## Crystals that contain rhodium compared by formation energy, density of states near the Fermi level and Drude plasma energy

For 13 crystals that contain rhodium, the formation energy, density of states near the Fermi level and Drude plasma energy given here were calculated with r2SCAN, using the unnamed code.

```
crystal     structure  formation energy (eV/atom)  DOS within 0.2 eV of the Fermi level (states/eV per atom)  Drude plasma energy (eV)
CuRh             Pmmn                       0.062                                                        1.3                     5.147
CuRh             P3m1                       0.057                                                        1.0                     5.992
Pt2RhIr          P3m1                       0.035                                                        1.4                     6.770
NbRh        NiAs type                      -0.121                                                        0.8                     5.514
BaRh2     cubic Laves                      -0.151                                                        1.1                     4.089
TaCo2Rh        P4/mmm                      -0.238                                                        0.6                     4.634
Rh2B             Pnnm                      -0.296                                                        0.8                     4.753
NbNi2Rh        P4/mmm                      -0.373                                                        0.4                     2.943
NbAlRhRu         P4mm                      -0.685                                                        0.6                     4.848
Al2CuRh3       P4/mmm                      -0.787                                                        0.5                     5.117
Al3RhRu2         Cmmm                      -0.896                                                        0.6                     6.357
LaRh2Ge2       I4/mmm                      -0.969                                                        0.5                     4.059
Al2RhIr       Heusler                      -1.107                                                        0.3                     4.736
```

The density of states near the Fermi level ranges from 0.3 states/eV per atom for Al2RhIr to 1.4 states/eV per atom for Pt2RhIr. For most pairs of crystals in the table, the one with the higher formation energy also has the higher density of states near the Fermi level. An exception is NbNi2Rh compared with Al3RhRu2: its formation energy is higher, -0.373 eV/atom against -0.896 eV/atom, yet its density of states near the Fermi level, 0.4 states/eV per atom, is lower than the 0.6 states/eV per atom of Al3RhRu2.